Crystals that contain selenium: formation energy and mean nearest-neighbour distance

Calculations with PBE, run in VASP 6.6.1, provide the formation energy and mean nearest-neighbour distance of the 17 crystals that contain selenium listed below. The mean atomic mass is obtained from the formula, not from the computational results.

```json
[
  {"crystal": "SnPb2TeSe2 (Immm)", "formation energy (eV/atom)": -0.467, "mean atomic mass (u)": 136.4, "mean nearest-neighbour distance (Å)": 3.0885},
  {"crystal": "Pb3Se2S (P-3m1)", "formation energy (eV/atom)": -0.558, "mean atomic mass (u)": 135.3, "mean nearest-neighbour distance (Å)": 3.0608},
  {"crystal": "Hg2TeSe (P-4m2)", "formation energy (eV/atom)": -0.174, "mean atomic mass (u)": 151.9, "mean nearest-neighbour distance (Å)": 2.7733},
  {"crystal": "Mg6ZnGeSe8 (C2/m)", "formation energy (eV/atom)": -0.991, "mean atomic mass (u)": 57.2, "mean nearest-neighbour distance (Å)": 2.7409},
  {"crystal": "BaPt2Se3 (P4_12_12)", "formation energy (eV/atom)": -0.892, "mean atomic mass (u)": 127.4, "mean nearest-neighbour distance (Å)": 2.6104},
  {"crystal": "Hg2TeSe (R-3m)", "formation energy (eV/atom)": -0.020, "mean atomic mass (u)": 151.9, "mean nearest-neighbour distance (Å)": 2.9623},
  {"crystal": "Pb6SeS5 (P-3m1)", "formation energy (eV/atom)": -0.547, "mean atomic mass (u)": 123.5, "mean nearest-neighbour distance (Å)": 3.0144},
  {"crystal": "WSeO2 (P4/mmm)", "formation energy (eV/atom)": -1.376, "mean atomic mass (u)": 73.7, "mean nearest-neighbour distance (Å)": 2.0620},
  {"crystal": "Cs2Ni3Se4 (Fmmm)", "formation energy (eV/atom)": -0.664, "mean atomic mass (u)": 84.2, "mean nearest-neighbour distance (Å)": 2.6346},
  {"crystal": "ZrAl2PbSe6 (I-42m)", "formation energy (eV/atom)": -0.596, "mean atomic mass (u)": 82.6, "mean nearest-neighbour distance (Å)": 2.6241},
  {"crystal": "Mg2Cd3Hg3Se8 (P222)", "formation energy (eV/atom)": -0.613, "mean atomic mass (u)": 101.2, "mean nearest-neighbour distance (Å)": 2.6394},
  {"crystal": "ZnGeSe2 (R-3m)", "formation energy (eV/atom)": -0.307, "mean atomic mass (u)": 74.0, "mean nearest-neighbour distance (Å)": 2.7345},
  {"crystal": "ZrTiSe4 (Pmmn)", "formation energy (eV/atom)": -1.103, "mean atomic mass (u)": 75.8, "mean nearest-neighbour distance (Å)": 2.5588},
  {"crystal": "ScGeBiTe2Se2 (Pmm2)", "formation energy (eV/atom)": -0.550, "mean atomic mass (u)": 105.7, "mean nearest-neighbour distance (Å)": 2.7484},
  {"crystal": "Cs4GaB3Se12 (P1)", "formation energy (eV/atom)": -0.635, "mean atomic mass (u)": 79.1, "mean nearest-neighbour distance (Å)": 2.4567},
  {"crystal": "Sn2Pb3Se3S2 (R-3m)", "formation energy (eV/atom)": -0.498, "mean atomic mass (u)": 116.0, "mean nearest-neighbour distance (Å)": 3.0151},
  {"crystal": "Zn3PbTe2Se2 (R3m)", "formation energy (eV/atom)": -0.336, "mean atomic mass (u)": 102.1, "mean nearest-neighbour distance (Å)": 2.6104}
]
```

The mean nearest-neighbour distance ranges from 2.0620 Å for WSeO2 to 3.0885 Å for SnPb2TeSe2. A larger mean nearest-neighbour distance is usually accompanied by a higher mean atomic mass in this table. An exception is Mg6ZnGeSe8 compared with BaPt2Se3. Its mean nearest-neighbour distance is larger: 2.7409 Å versus 2.6104 Å. Its mean atomic mass is lower: 57.2 u versus 127.4 u. A further counterexample is provided by ZnGeSe2 and Zn3PbTe2Se2. Although the mean nearest-neighbour distance of ZnGeSe2 is larger (2.7345 Å against 2.6104 Å), its mean atomic mass is lower, at 74.0 u as opposed to 102.1 u for Zn3PbTe2Se2. Hg2TeSe (P-4m2) and Mg6ZnGeSe8 have nearly the same mean nearest-neighbour distance, 2.7733 Å and 2.7409 Å, yet their mean atomic masses differ clearly, at 151.9 u and 57.2 u. Not every crystal considered here is necessarily one that can be made, because calculations of this kind do not show this, and some exist only on paper.